This table gives calculated minimum direct gaps for 7 crystals that contain tellurium. The method is vdW-DF-cx, and the program is SIESTA 5.4.2. The structures used here come from an earlier relaxation with rVV10. The mean atomic mass is not a calculated result. It follows directly from the formula.

```
crystal,minimum direct gap (eV),mean atomic mass (u)
GeBi2Sb2Te7 (P3m1),0.292,135.61
GeBi2Te2S2 (R3m),0.578,115.70
GeAs2Te2S2 (R3m),0.455,77.40
WTe2 (P6_3/mmc),0.918,146.35
WMo3Te6Se2 (Imm2),0.699,116.27
GeSb2Te2S2 (R3m),0.587,90.78
Sc2GeTe2S2 (R3m),0.889,68.84
```

For these crystals, the minimum direct gap and the mean atomic mass appear unrelated. In the series GeAs2Te2S2 0.455 eV, GeSb2Te2S2 0.587 eV, GeBi2Te2S2 0.578 eV, only one element changes, moving down its group, yet the minimum direct gap goes up at some steps and down at others.